For 7 sheets that contain chlorine, the table lists ionisation energy and mean nearest-neighbour distance. These are calculated values, obtained with r2SCAN+D3(BJ) in the unnamed plane-wave code.

```
crystal	form	ionisation energy (eV)	mean nearest-neighbour distance (Å)
CaCl2O4	2 layers	4.9	1.70
Zr2TiSnN4Cl4	2 layers	6.8	2.20
CuCl2	2 layers	7.1	2.28
AlCl3	2 layers	8.2	2.32
GaTeCl	3 layers	6.8	2.33
NaNbCl6	single layer	8.0	2.41
CdCl2	3 layers	8.2	2.48
```

The table suggests that the ionisation energy tends to be higher in crystals whose mean nearest-neighbour distance is larger, at least as a rule. There are exceptions, such as GaTeCl compared with CuCl2. The mean nearest-neighbour distance is larger for GaTeCl, at 2.33 Å rather than 2.28 Å, and yet the ionisation energy is lower, at 6.8 eV rather than 7.1 eV.